## A table of mean nearest-neighbour distance and density for crystals of space group P6_3/mmc

Using WC as implemented in GPAW, we computed the mean nearest-neighbour distance and density of 16 crystals of space group P6_3/mmc, and the table shows them side by side.

| crystal | mean nearest-neighbour distance (Å) | density (g/cm³) |
|---|---|---|
| Al | 2.84 | 2.742 |
| HfW3C2 | 2.28 | 15.781 |
| ZrAs | 2.68 | 6.921 |
| RbCl | 3.21 | 2.303 |
| SrPtAs | 2.74 | 8.474 |
| ZrBeSi | 2.36 | 4.967 |
| Mg3Au | 2.92 | 5.944 |
| AlP | 2.35 | 2.471 |
| Ag | 2.87 | 10.690 |
| SrIn2As2 | 2.79 | 5.559 |
| TiC | 2.07 | 4.197 |
| BaNaPdH3 | 2.03 | 4.743 |
| LaCrGe3 | 2.60 | 7.335 |
| YCrGe3 | 2.56 | 6.794 |
| GaFe3 | 2.48 | 8.376 |
| HfC | 2.21 | 10.818 |

BaNaPdH3 has the smallest mean nearest-neighbour distance in the set, 2.03 Å, while that of RbCl is the largest, at 3.21 Å. There is no obvious trend linking density to mean nearest-neighbour distance among these crystals. A close match in density does not guarantee one in mean nearest-neighbour distance. Ag (10.690 g/cm³) and HfC (10.818 g/cm³) show this, with mean nearest-neighbour distances of 2.87 Å and 2.21 Å.